### A table of lattice parameter a, formation energy and band gap for crystals with the half-Heusler structure

The lattice parameter a, formation energy and band gap shown below were not measured but calculated, with WC in GPAW, for 8 crystals with the half-Heusler structure. The mean atomic mass in the table is not a result of the calculations. It follows directly from the chemical formula. With WC, the calculated band gaps are usually somewhat below the measured ones.

```
crystal,a (Å),mean atomic mass (u),formation energy (eV/atom),band gap (eV)
ZrCoBi,6.146,119.7,-0.5226,1.01
InNiSn,6.142,97.4,-0.2355,0.00
HfInAu,6.398,163.4,-0.4646,0.36
NbNiSi,5.622,59.9,-0.4270,0.00
TiMoSi,5.918,57.3,0.2840,0.00
TiNiSi,5.526,44.9,-0.8146,0.77
ZrCoSb,6.026,90.6,-0.8350,1.08
TiCuMo,5.921,69.1,1.0273,0.00
```

There is a clear inverse trend between the formation energy and the band gap. On the whole, the crystals with a higher formation energy show a smaller band gap. The comparison of ZrCoBi with TiNiSi goes against the trend. Although ZrCoBi has the higher formation energy of the two, −0.5226 eV/atom rather than −0.8146 eV/atom, its band gap is larger: 1.01 eV against 0.77 eV.